Change in volume per atom and distance to the site's neighbours of point defects in crystals that contain selenium: calculated values

The change in volume per atom and distance to the site's neighbours of 11 point defects in crystals that contain selenium have been calculated with PBE, using VASP. The results are collected in the following table.

```
crystal     crystal structure                      defect  change in volume (%)  mean distance to neighbours (Å)
Pb6Se5S                  C2/m                       20% P                  -3.2                           2.9403
InCuSe2                 I-42d                      25% Pb                  10.4                           2.9436
ZnHg4Se5                  R3m                    8.33% Au                  -1.2                           2.5924
HgPt2Se3                P-3m1                      25% Sb                   0.9                           3.0200
Na2Se            antifluorite  Sr-doped, cell of 48 atoms                   2.6                           2.9936
CaY2Se4                spinel  Zr-doped, cell of 28 atoms                  -1.5                           2.7632
SnPb4Se5                 R-3m                      20% Bi                   3.5                           3.3378
Ge2SnTeSe2               P3m1                       25% P                  -4.9                           2.7830
Hg5Te3Se2                 R3m  Cd-doped, cell of 30 atoms                  -0.1                           2.8476
MgZnSe2                 P-4m2                      25% Fe                  -1.9                           2.4819
LuSe                rock salt   Y-doped, cell of 32 atoms                   0.5                           2.8596
```

Crystals with a larger distance to the site's neighbours tend to have a larger change in volume per atom as well. One exception is given by Pb6Se5S with 20% P, whose distance to the site's neighbours (2.9403 Å) is larger than that of ZnHg4Se5 with 8.33% Au (2.5924 Å) while its change in volume per atom (-3.2 %) is smaller than that of ZnHg4Se5 with 8.33% Au (-1.2 %). Of all entries, InCuSe2 with 25% Pb has the largest change in volume per atom, at 10.4 %, while Ge2SnTeSe2 with 25% P has the smallest, at -4.9 %.